# Calculated values of effective hole mass, formation energy and density for crystals that contain indium

This table collects our PBEsol results for the effective hole mass, formation energy and density of 14 crystals that contain indium. We run all calculations in VASP 6.6.1.

```
crystal,hole mass (mₑ),formation energy (eV/atom),density (g/cm³)
AlInP2 (Pmc2_1),0.318,-0.380,3.7
Al2Ga5InP8 (Cm),0.301,-0.402,3.8
AlIn4P5 (R3m),0.173,-0.260,4.4
GaInP2N4O2 (P1),1.775,-0.786,4.5
GaIn3S4 (Pm),0.406,-0.540,5.1
YSc4Al2InN8 (Pm),0.506,-1.483,5.1
InAgBr4 (P2_1/c),0.960,-0.758,5.3
ScAlIn2N4 (I-4),3.525,-0.789,5.4
AlInBN3 (P2_1),0.945,-0.795,5.4
AlIn2N3 (R3),0.300,-0.464,6.1
Y2AlGa3In2O12 (R3),1.900,-2.371,6.1
Sc3In2N5 (R-3m),0.401,-1.182,6.1
Ga5InN6 (P31m),0.371,-0.512,6.3
TaInO4 (Cmmm),1.912,-2.396,8.0
```

Of all entries, ScAlIn2N4 shows the largest effective hole mass (3.525 mₑ) and AlIn4P5 the smallest effective hole mass (0.173 mₑ). We see formation energy and effective hole mass move in opposite directions in most rows: a crystal with a higher formation energy usually has a smaller effective hole mass. InAgBr4 and Sc3In2N5 go against this tendency: InAgBr4 has the higher formation energy (-0.758 eV/atom against -1.182 eV/atom), yet its effective hole mass is larger, 0.960 mₑ against 0.401 mₑ. The comparison of GaInP2N4O2 with YSc4Al2InN8 gives a further exception. Although GaInP2N4O2 has the higher formation energy, with -0.786 eV/atom against -1.483 eV/atom, its effective hole mass (1.775 mₑ) is larger than the value for YSc4Al2InN8 (0.506 mₑ). The formation energy of GaInP2N4O2 is -0.786 eV/atom and that of ScAlIn2N4 is -0.789 eV/atom, almost the same, yet the effective hole mass differs clearly, 1.775 mₑ against 3.525 mₑ. The mean effective hole mass comes to 1.862 mₑ for the 3 crystals that contain oxygen and to 0.746 mₑ for the others.